## Crystals of three elements: calculated net spin moment per atom, density of states near the Fermi level and degree of spin polarisation near the Fermi level

Using FLEUR MaX-R8.1 with PBE, the net spin moment per atom, density of states near the Fermi level and degree of spin polarisation near the Fermi level were calculated for 8 crystals of three elements, and the table below presents them side by side. The mean atomic mass requires no calculation of the crystal at all, since it follows from the formula.

```
crystal   structure  net moment per atom (μB)  DOS within 0.2 eV of the Fermi level (states/eV per atom)  degree of spin polarisation (%)  mean atomic mass (u)
VOs2Si      Heusler                       0.2                                                       0.54                             79.7                 114.9
Sr2Ni2O5     P4/mmm                       0.3                                                       0.92                             88.3                  41.4
TaCrN2       P4/mmm                       0.6                                                       0.46                              9.4                  65.2
MnAlGa2     Heusler                       0.9                                                       0.57                             40.2                  55.3
ZrCr3N4        R-3m                       1.0                                                       0.46                             36.0                  37.9
AlFe2Co      P4/mmm                       1.5                                                       0.84                             67.3                  49.4
GaFe2Co      P4/mmm                       1.5                                                       0.74                             74.9                  60.1
InFe2Co      P4/mmm                       1.6                                                       0.83                             64.2                  71.4
```

The table suggests that the density of states near the Fermi level follows the degree of spin polarisation near the Fermi level in the same direction, so that a higher degree of spin polarisation near the Fermi level generally goes along with a higher density of states near the Fermi level. Compare VOs2Si with InFe2Co: VOs2Si has the higher degree of spin polarisation near the Fermi level, 79.7 % against 64.2 %, while its density of states near the Fermi level of 0.54 states/eV per atom is lower than the 0.83 states/eV per atom of InFe2Co. The sequence AlFe2Co 67.3 %, GaFe2Co 74.9 %, InFe2Co 64.2 % replaces a single element by the next one down its group, but the degree of spin polarisation near the Fermi level does not change in one direction all the way. The two ends of the table in degree of spin polarisation near the Fermi level are Sr2Ni2O5, with 88.3 %, and TaCrN2, with 9.4 %, the former having the highest degree of spin polarisation near the Fermi level and the latter the lowest degree of spin polarisation near the Fermi level.